The 11 crystals of space group R-3m that contain selenium in the table below are compared by their effective hole mass, band gap and effective electron mass, which were computed with VASP at the r2SCAN level.

| crystal | hole mass (mₑ) | band gap (eV) | electron mass (mₑ) |
|---|---|---|---|
| CsLaSe2 | 0.69 | 2.54 | 0.6 |
| KYSe2 | 0.48 | 2.37 | 0.5 |
| CsYSe2 | 0.49 | 2.23 | 0.5 |
| CsLuSe2 | 0.44 | 2.17 | 0.4 |
| Sn2SeO3 | 2.13 | 2.10 | 0.3 |
| Li3AgSe2 | 0.60 | 1.95 | 0.5 |
| Mg3ZnSe4 | 0.61 | 1.40 | 0.3 |
| Mg4SnSe3S2 | 0.82 | 1.29 | 0.4 |
| AuIrSe2 | 0.67 | 0.83 | 0.3 |
| HgPb3Se4 | 0.49 | 0.52 | 0.2 |
| TlBiSe2 | 0.17 | 0.46 | 0.1 |

The two ends of the range of band gap are CsLaSe2, with the largest band gap of 2.54 eV, and TlBiSe2, with the smallest band gap of 0.46 eV. There is a tendency in the table for a larger effective electron mass to go together with a larger band gap, even if not every crystal fits it. One exception can be seen when comparing Mg4SnSe3S2 with Sn2SeO3. Although Mg4SnSe3S2 has the larger effective electron mass (0.4 mₑ against 0.3 mₑ), its band gap of 1.29 eV is smaller than that of Sn2SeO3, which is 2.10 eV. Among the 3 crystals that contain caesium, the band gap averages 2.31 eV, whereas the other crystals average 1.36 eV.